**Table of maximum zone-centre phonon frequency without LO shift, density, shear modulus and bulk modulus: crystals of space group Cmmm that contain aluminium**

For 10 crystals of space group Cmmm that contain aluminium, UPET 0.3.1 calculations at the PET-OMat-S level give the maximum zone-centre phonon frequency without LO shift, density, shear modulus and bulk modulus shown below.

| crystal | max. phonon at Γ, no LO shift (cm⁻¹) | density (g/cm³) | shear modulus (GPa) | bulk modulus (GPa) |
|---|---|---|---|---|
| CaEuAl8 | 387 | 3.19 | 21.75 | 57 |
| SrEuAl8 | 376 | 3.47 | 25.19 | 56 |
| BaEuAl8 | 361 | 3.72 | 27.04 | 54 |
| TiNbAl6 | 373 | 3.94 | 85.89 | 115 |
| Al2CoNi | 371 | 6.01 | 65.85 | 163 |
| La3Al2FeO9 | 733 | 6.63 | 113.98 | 163 |
| Al6Co2NiRu3 | 360 | 6.97 | 98.53 | 177 |
| Y2AlGaNi8 | 401 | 7.32 | 68.07 | 140 |
| Y2AlGaPd8 | 339 | 8.77 | 44.82 | 127 |
| Al2GaCo2Pt | 366 | 9.38 | 58.47 | 173 |

Density ranges from 3.19 g/cm³ for CaEuAl8 to 9.38 g/cm³ for Al2GaCo2Pt. By and large, the crystals with the higher density are also those with the higher bulk modulus. Y2AlGaPd8 and Al2CoNi break the pattern. The density of Y2AlGaPd8 is higher (8.77 g/cm³ against 6.01 g/cm³), but its bulk modulus is lower (127 GPa against 163 GPa).